The values in the table below are the density of states near the Fermi level and net spin moment per atom of 17 films that contain chromium, calculated with r2SCAN using VASP. I should add that the structures used here had already been relaxed with PBEsol.

```
crystal          crystal structure                    film  DOS within 0.2 eV of the Fermi level (states/eV per atom)  net moment per atom (μB)
Cr3Se4(001)                   C2/m                  11.2 Å                                                       0.25                      1.43
Cr5S4O6(001)                     –   7 Å, S at the surface                                                       0.28                      0.67
Zr2Ti2CrN5(010)               Immm                   8.7 Å                                                       0.31                      0.29
Ti2CrN3(001)                  Immm                  17.5 Å                                                       0.32                      0.38
CrTe(10-10)              NiAs type                   3.5 Å                                                       0.33                      2.00
Cr2SbTe(11-20)               P-6m2                   4.0 Å                                                       0.36                      1.75
CrCuSe2(11-20)                 R3m                   5.5 Å                                                       0.36                      0.75
TiCrN2(110)                 P4/mmm                   4.2 Å                                                       0.38                      0.70
CrB2(10-11)                 P6/mmm                   5.8 Å                                                       0.41                      0.34
Cr5Se4O6(001)                    –  7 Å, Se at the surface                                                       0.41                      0.76
CrSb2(001)                    Pnnm                   6.3 Å                                                       0.45                      1.18
NbCrAlC(11-20)               P-6m2                   7.4 Å                                                       0.53                      0.47
NbCrSi4(0001)                    –  9 Å, Cr at the surface                                                       0.58                      0.47
CrFeSi4(110)                     –  8 Å, Cr at the surface                                                       0.61                      0.66
TiCrSb2(11-20)               P-3m1                   4.0 Å                                                       0.65                      1.00
Cr3SbP2(100)                     –  8 Å, Sb at the surface                                                       0.70                      0.77
CrFeCoGe(110)                F-43m                   4.0 Å                                                       1.06                      1.29
```

Of all the crystals in the table, CrTe(10-10) has the largest net spin moment per atom, at 2.00 μB, while Zr2Ti2CrN5(010) has the smallest, at 0.29 μB. In this set of crystals, knowing the density of states near the Fermi level tells you little about the net spin moment per atom.